# Comparing crystals that contain copper by basal-plane Drude plasma energy, basal-plane product of resistivity and mean free path and Fermi velocity

The table brings together 13 crystals that contain copper and their basal-plane Drude plasma energy, basal-plane product of resistivity and mean free path and Fermi velocity, every figure the result of a calculation with PBEsol, run in VASP 6.6.1.

```
crystal           basal-plane Drude plasma energy (eV)  basal-plane product of resistivity and mean free path (×10⁻¹⁶ Ω m²)  mean Fermi velocity (×10⁵ m/s)
CoCuPdSn (P3m1)                                   1.67                                                                40.69                           1.636
AlCoCu2 (R3m)                                     5.10                                                                 8.61                           3.162
AlCuIr2 (P3m1)                                    5.30                                                                 8.83                           2.842
NiCuIrRu (P4mm)                                   5.60                                                                 6.90                           3.368
NiCu2Ag (R3m)                                     6.20                                                                 7.13                           5.357
NiCu2Pt (I4/mmm)                                  6.20                                                                 6.04                           3.179
CuPtIrRu (P4mm)                                   6.27                                                                 6.76                           4.870
CoCu2Ag (P-6m2)                                   6.62                                                                 7.94                           4.305
AlCu2Ag (R3m)                                     6.65                                                                 9.92                           8.369
Cu2AgSb (P-6m2)                                   7.58                                                                 8.26                           8.526
Cu2AgPt (R-3m)                                    7.68                                                                 7.50                           9.002
Al2CuAg (P4/mmm)                                  8.25                                                                 7.52                           8.866
Ga2InCu (P4/mmm)                                 10.55                                                                 6.12                          12.055
```

Ga2InCu has the highest Fermi velocity in the table, 12.055 ×10⁵ m/s, and CoCuPdSn the lowest Fermi velocity, 1.636 ×10⁵ m/s. On the whole, crystals with a higher Fermi velocity also have a higher basal-plane Drude plasma energy, though the rule is not strict. The comparison of NiCu2Ag with CoCu2Ag goes against the trend. With 5.357 ×10⁵ m/s to 4.305 ×10⁵ m/s, NiCu2Ag has the higher Fermi velocity, but with 6.20 eV to 6.62 eV, its basal-plane Drude plasma energy is the lower of the two. Those 3 crystals that contain cobalt come out at 3.034 ×10⁵ m/s for the mean Fermi velocity, and the remaining crystals at 6.643 ×10⁵ m/s.